The following table covers 8 crystals that contain tellurium. Their birefringence, Debye temperature and minimum direct gap are not measured values but results of PBEsol calculations that I carried out with VASP.

```
crystal      structure  birefringence, extraordinary less ordinary index  elastic Debye temperature (K)  minimum direct gap (eV)
BeTe       zinc blende                                            0.0000                            331                     3.59
Mg6TeSO12          R-3                                            0.0055                            653                     2.98
KLiTe           P4/nmm                                           -0.0812                            211                     2.47
KLiTe         P6_3/mmc                                           -0.0094                            222                     2.37
NaLaTe2           R-3m                                           -0.3351                            181                     2.08
CaTeO4          I4_1/a                                            0.0136                            359                     2.04
RbYTe2            R-3m                                           -0.4422                            189                     2.01
Sr4Te3S          Pm-3m                                            0.0000                            230                     1.67
```

Mg6TeSO12 has the highest Debye temperature in the table, at 653 K, while NaLaTe2 has the lowest, at 181 K. A higher Debye temperature usually goes together with a higher birefringence in this table. The tendency does not hold for Mg6TeSO12 and CaTeO4. The Debye temperature is 653 K for Mg6TeSO12 and 359 K for CaTeO4, so it is higher for Mg6TeSO12, whereas the birefringence of Mg6TeSO12 (0.0055) is lower than that of CaTeO4 (0.0136).